This page lists the effective hole mass and Young's modulus of 16 crystals of space group Cm that contain phosphorus. I calculated all values with PBE in the unnamed code.

| crystal | hole mass (mₑ) | Young's modulus (GPa) |
|---|---|---|
| AlInSbP | 0.1 | 75 |
| Al3InSb2P2 | 0.2 | 83 |
| Al6Sb3AsP2 | 0.2 | 87 |
| GaIn2P3 | 0.2 | 90 |
| Ga4In2As3P3 | 0.1 | 95 |
| Al6SbAs3P2 | 0.3 | 97 |
| Al3GaIn2P6 | 0.3 | 104 |
| Al2GaAs2P | 0.2 | 107 |
| Al2Ga4As3P3 | 0.2 | 109 |
| Al3Ga2InP6 | 0.3 | 113 |
| Ca2Be4As3P | 0.2 | 122 |
| Ca2Be4AsP3 | 0.3 | 136 |
| Al2Ga3BP6 | 0.3 | 141 |
| AlGa3B2P6 | 0.3 | 162 |
| Al2GaB3P6 | 0.3 | 178 |
| AlGa2B3P6 | 0.3 | 182 |

I see a general tendency for a higher Young's modulus to go with a larger effective hole mass. Ca2Be4As3P does not fit the trend. Compared with Al6SbAs3P2, its Young's modulus is higher (122 GPa against 97 GPa), while its effective hole mass is smaller (0.2 mₑ against 0.3 mₑ). Young's modulus ranges from 75 GPa for AlInSbP up to 182 GPa for AlGa2B3P6.